### The substitution energy, density of states near the Fermi level and distance to the site's neighbours of point defects in crystals that contain silicon

This table gives the substitution energy, density of states near the Fermi level and distance to the site's neighbours for 12 point defects in crystals that contain silicon. The values come from calculations with PBE, done in the unnamed code.

| crystal | crystal structure | defect | substitution energy (eV) | DOS within 0.4 eV of the Fermi level (states/eV per atom) | mean distance to neighbours (Å) |
|---|---|---|---|---|---|
| Pt4Si3Ge | Pm | Cu-doped, cell of 32 atoms | 0.291 | 0.24 | 2.70 |
| ZrTi3Si4 | Pm | Na-doped, −2.4% biaxial strain in the (100) plane, cell of 32 atoms | 3.446 | 0.44 | 2.70 |
| W2MoSi6 | Fmmm | Nb-doped, cell of 27 atoms | −0.376 | 0.18 | 2.65 |
| Ti2Si3Ge | C2 | Zr-doped, cell of 36 atoms | 0.117 | 0.36 | 2.78 |
| CoSi2 | fluorite | Bi-doped, cell of 24 atoms | 3.194 | 0.35 | 2.48 |
| PdPt5Si3 | C2 | Ni-doped, cell of 36 atoms | 0.365 | 0.30 | 2.67 |
| TiPt3Si4 | Pm | Ge-doped, cell of 32 atoms | 0.281 | 0.50 | 2.68 |
| HfTiSi4 | F222 | W-doped, cell of 36 atoms | 0.399 | 0.31 | 2.70 |
| Ta2SiGe | Imm2 | Sb-doped, cell of 32 atoms | 1.348 | 0.43 | 2.96 |
| TiSi | Cmmm | Ta-doped, cell of 32 atoms | 0.612 | 0.62 | 2.78 |
| Ti3TaSi4 | Pmmm | Zr-doped, cell of 32 atoms | −0.477 | 0.61 | 2.85 |
| TaSi5C6 | P3m1 | P-doped, cell of 48 atoms | 1.495 | 0.19 | 2.17 |

In most cases, a higher density of states near the Fermi level goes with a larger distance to the site's neighbours. The tendency fails for Bi-doped CoSi2 and Cu-doped Pt4Si3Ge. Of the two, Bi-doped CoSi2 has the higher density of states near the Fermi level, with 0.35 states/eV per atom against 0.24 states/eV per atom. But the distance to the site's neighbours of Bi-doped CoSi2 is smaller: 2.48 Å against 2.70 Å. If only the 3 crystals that contain germanium are counted, the mean distance to the site's neighbours is 2.81 Å. The other crystals give a mean of 2.63 Å.

The pure elements serve as the source and sink of atoms. The defects themselves are neutral.